Computed values of net spin moments per atom for crystals that contain oxygen

For 15 crystals that contain oxygen, the net spin moments per atom were obtained from WC calculations carried out with GPAW, and the results are collected in the following table. Before the calculations, the structures were relaxed with r2SCAN. The mean atomic mass is not a result of the calculations but follows directly from the chemical formula.

\begin{tabular}{lrrr}
\hline
crystal & structure & mean atomic mass (u) & net moment per atom (μB) \\
\hline
MnHO2 & P2\_1/c & 22.0 & 0.00 \\
TiNbSiGeO8 & I-4m2 & 30.8 & 0.08 \\
MnGeO3 & R-3 & 35.1 & 0.00 \\
Co2GeO4 & spinel & 36.4 & 0.86 \\
CuCrO2 & R-3m & 36.9 & 0.75 \\
MnCuO2 & P-1 & 37.6 & 0.00 \\
SrCaRu2O6 & P4/mmm & 42.6 & 0.35 \\
Cu3Sn4O12 & Im-3 & 45.1 & 0.05 \\
CrAgO2 & R-3m & 48.0 & 0.75 \\
HfGa2Cu2SnO8 & Imm2 & 49.4 & 0.03 \\
Hf2TiNbO8 & Cmm2 & 52.1 & 0.08 \\
Hf2NbFeO8 & Cmm2 & 52.8 & 0.42 \\
KHf2FeO6 & Amm2 & 54.8 & 0.50 \\
HfIn2Cu2SnO8 & Imm2 & 55.9 & 0.02 \\
Ba2WMoO6 & Fm-3m & 65.0 & 0.12 \\
\hline
\end{tabular}

The net spin moment per atom and the mean atomic mass show no evident connection across these crystals. The 3 crystals that contain manganese have a mean net spin moment per atom of 0.00 μB, compared with 0.33 μB for the others.